**Crystals of space group R3m: calculated effective electron mass and minimum direct gap**

We report the effective electron mass and minimum direct gap of 7 crystals of space group R3m, calculated at the PBEsol level with FLEUR MaX-R8.1. The calculations employ structures relaxed in advance with PBE+D3(BJ). Values of the mean atomic mass are derived from the formula rather than from the calculations.

```
crystal	electron mass (mₑ)	minimum direct gap (eV)	mean atomic mass (u)
BiAsTeSe2	0.11	0.379	113.89
GaInSeS	0.11	0.444	73.89
SnPbP2	0.37	0.651	96.96
Mg2PI	0.18	1.055	51.62
InBiTeSe2	0.18	1.089	121.87
MoS2	0.59	1.774	53.36
LuTlPI	0.58	2.261	134.31
```

A larger effective electron mass is, for the most part, accompanied by a larger minimum direct gap. SnPbP2 and InBiTeSe2 run counter to this tendency. The effective electron mass of SnPbP2 (0.37 mₑ) exceeds that of InBiTeSe2 (0.18 mₑ), whereas the minimum direct gap of SnPbP2 (0.651 eV) is smaller than that of InBiTeSe2 (1.089 eV). The mean effective electron mass is 0.13 mₑ for the 3 crystals that contain selenium and 0.43 mₑ for all others.